## Point defects in crystals that contain boron: calculated density of states near the Fermi level and change in volume per atom

We report the density of states near the Fermi level and change in volume per atom of 6 point defects in crystals that contain boron, calculated at the TPSS level with VASP 6.6.1.

```
crystal  crystal structure                                         defect  DOS within 0.4 eV of the Fermi level (states/eV per atom)  change in volume (%)
TiB2                P6/mmm                                       12.5% Nb                                                      0.174                 1.295
InBSbN                P3m1                     Si-doped, cell of 36 atoms                                                      0.167                 2.767
V2B3                  Cmcm                                        16.7% C                                                      0.459                -1.128
W2B                 I4/mcm  25% Re, −2% biaxial strain in the (001) plane                                                      0.555                -1.245
ThTiB4                Cmmm                                        12.5% C                                                      0.264                -2.474
WB3                   R-3m                                          25% V                                                      0.112                -1.739
```

Within this set, the change in volume per atom shows no evident dependence on the density of states near the Fermi level. Of the crystals considered, W2B with 25% Re has the highest density of states near the Fermi level, at 0.555 states/eV per atom, whereas WB3 with 25% V has the lowest, at 0.112 states/eV per atom.